Calculated minimum direct gap, ionisation energy and electron affinity for films with (010) faces

The values below were calculated, not measured. They cover minimum direct gap, ionisation energy and electron affinity for 13 films with (010) faces and were obtained with HSE06@PBE in GPAW. The structures used here came from an earlier relaxation with r2SCAN.

\begin{tabular}{lrrrrr}
\hline
crystal & crystal structure & film & minimum direct gap (eV) & ionisation energy (eV) & electron affinity (eV) \\
\hline
GeSnO4(010) & Cmmm & 13.3 Å & 2.714 & 8.8 & 6.109 \\
Zn2SnO4(010) & Pbam & 14.6 Å & 3.127 & 7.6 & 4.474 \\
GaIn2P3(010) & Imm2 & 6.1 Å & 1.628 & 5.4 & 4.187 \\
AlGa3As3P(010) & Cm & 9.9 Å & 1.810 & 5.5 & 4.060 \\
GeSnTe2(010) & Cm & 10.7 Å & 0.947 & 4.9 & 3.992 \\
Nb2O5(010) & Pmmn & 19.3 Å & 3.890 & 7.0 & 3.829 \\
NbAlO4(010) & Pbcn & 16.9 Å & 4.684 & 8.0 & 3.321 \\
ZnBeHgTe3(010) & Cm & 8.5 Å & 2.337 & 5.6 & 3.267 \\
AlGa2As3(010) & Cmc2\_1 & 3.5 Å & 2.890 & 5.9 & 3.027 \\
PbSO3(010) & P2\_1/m & 5.4 Å & 4.485 & 6.9 & 2.494 \\
AlB2N3(010) & Cc & 8.0 Å & 3.875 & 6.1 & 2.385 \\
Ba3P4(010) & Fdd2 & 9.2 Å & 1.219 & 3.1 & 1.868 \\
KClO3(010) & P2\_1/m & 5.6 Å & 7.054 & 8.0 & 1.012 \\
\hline
\end{tabular}

The largest minimum direct gap was found for KClO3(010), at 7.054 eV. The smallest minimum direct gap was that of GeSnTe2(010), at 0.947 eV. In most pairs of crystals, the one with the higher ionisation energy also had the larger minimum direct gap. GeSnO4(010) and PbSO3(010) did not fit the tendency. GeSnO4(010) had the higher ionisation energy, 8.8 eV against 6.9 eV, and still the smaller minimum direct gap, 2.714 eV against 4.485 eV. The 6 crystals that contain oxygen had a mean minimum direct gap of 4.326 eV, the others one of 2.101 eV.